The table lists the band gap and volume per atom of 9 crystals that contain scandium, all calculated with PBE in VASP. The band gaps here come from PBE, which usually gives values smaller than measured.

```
crystal,structure,band gap (eV),volume per atom (Å³)
LuScO3,R3,4.348,12.94
ScGa2InO6,P-3m1,1.939,11.70
ScGaInN3,P2_1/m,1.440,11.47
Sc3InN4,P4/mmm,0.343,11.94
YSc6GaN8,Pmm2,0.214,11.77
ScIrSi3,I4mm,0.000,16.49
ScGaGe,P6_3/mmc,0.000,18.37
Lu2ScZn9,P-3m1,0.000,18.01
YScIn,P3m1,0.000,25.95
```

At 25.95 Å³, the volume per atom of YScIn is the largest in the set. That of ScGaInN3, 11.47 Å³, is the smallest. In general, a larger band gap goes with a smaller volume per atom in this table. An exception is LuScO3 against ScGaInN3: LuScO3 has the larger band gap of the two (4.348 eV against 1.440 eV), yet its volume per atom of 12.94 Å³ is larger than that of ScGaInN3 (11.47 Å³). On average, the volume per atom is 11.73 Å³ for the 3 crystals that contain nitrogen and 17.24 Å³ for the rest.